### Crystals of space group P-6m2 compared by band gaps

None of the numbers in this table were measured. They are the band gaps of 9 crystals of space group P-6m2, computed with G0W0@PBE in VASP 6.6.1. The crystal structures used here had been relaxed beforehand with a different method, PBE. The mean atomic mass in the table is not a result of the calculations. It follows directly from the chemical formula.

```
crystal,band gap (eV),mean atomic mass (u)
Y2Te2S,1.7,93.01
HfInN2F,1.1,68.06
ScAlBi2O6,2.0,58.59
Mg2TeS,2.0,52.07
KPbCO3F,5.2,46.47
Na2SeO,1.5,35.24
KCdCO3F,3.9,32.93
MgGa2SiO6,1.9,28.78
Li6AsP,1.4,18.44
```

The mean atomic mass does not appear to follow the band gap in any clear way for this set of crystals. The largest band gap belongs to KPbCO3F (5.2 eV), while HfInN2F has the smallest (1.1 eV).